Below are 13 crystals that contain germanium with their mean nearest-neighbour distance and formation energy, as calculated using the unnamed code with LDA.

\begin{tabular}{lrrr}
\hline
crystal & structure & mean nearest-neighbour distance (Å) & formation energy (eV/atom) \\
\hline
Ta4GeC3 & P-43m & 2.1280 & 0.18 \\
Co3Ni4Ge4 & P3m1 & 2.3141 & -0.27 \\
NiPtGe2 & Pmn2\_1 & 2.3967 & -0.43 \\
Si4GeC3 & P-43m & 1.9767 & 0.19 \\
Ge3SnSe2S6 & R-3m & 2.4379 & -0.32 \\
Hf4Co7Ge6 & Im-3m & 2.4583 & -0.70 \\
TaSiGe & I4mm & 2.6902 & -0.36 \\
Nb4GeC3 & P-43m & 2.1325 & 0.21 \\
MgGeAs2 & I-42d & 2.4581 & -0.24 \\
Si9Ge3N16 & P1 & 1.7305 & -1.16 \\
Zr3GeO8 & P4/mmm & 2.1423 & -3.13 \\
Ti4Co7Ge6 & Im-3m & 2.4123 & -0.63 \\
ZrSiGe2O8 & Imm2 & 1.8421 & -2.61 \\
\hline
\end{tabular}

Of all entries, Nb4GeC3 has the highest formation energy at 0.21 eV/atom, while Zr3GeO8 has the lowest at −3.13 eV/atom. There is no evident trend linking formation energy to mean nearest-neighbour distance in the data below. With a mean nearest-neighbour distance of 2.1325 Å for Nb4GeC3 and 2.1423 Å for Zr3GeO8, the two are close in mean nearest-neighbour distance. Their formation energies, 0.21 eV/atom and −3.13 eV/atom, are not.